## Crystals that contain silver: calculated Poisson's ratio and mean nearest-neighbour distance

Calculations were carried out with VASP at the PBEsol level for 10 crystals that contain silver. The Poisson's ratio and mean nearest-neighbour distance obtained are listed below.

| crystal | structure | Poisson's ratio | mean nearest-neighbour distance (Å) |
|---|---|---|---|
| Ca2AgSb | Heusler | 0.248 | 3.22 |
| Ca3Ag3SbP2 | P-6 | 0.257 | 2.77 |
| LiAlAg2 | Heusler | 0.310 | 2.70 |
| LiMg2Ag3 | P-3m1 | 0.329 | 2.78 |
| YSc3Ag4 | Im-3m | 0.334 | 2.98 |
| ScAl2Ag3O6 | C2/m | 0.344 | 1.98 |
| LiAgS | Cmcm | 0.354 | 2.39 |
| GaInAg2O4 | P-3m1 | 0.378 | 2.07 |
| Rb2NaTi2AgO6 | C2 | 0.400 | 2.08 |
| TlAgGeF6 | F-43m | 0.423 | 2.02 |

Among the crystals listed, the Poisson's ratio is highest for TlAgGeF6, at 0.423, and lowest for Ca2AgSb, at 0.248. Where the Poisson's ratio is higher, the mean nearest-neighbour distance is mostly smaller. Not every pair fits. For Rb2NaTi2AgO6 the Poisson's ratio is 0.400 and the mean nearest-neighbour distance is 2.08 Å. For ScAl2Ag3O6 they are 0.344 and 1.98 Å. The mean nearest-neighbour distance of Rb2NaTi2AgO6 is larger, although its Poisson's ratio is higher. The mean Poisson's ratio is 0.374 for the 3 crystals that contain oxygen and 0.322 for those that do not.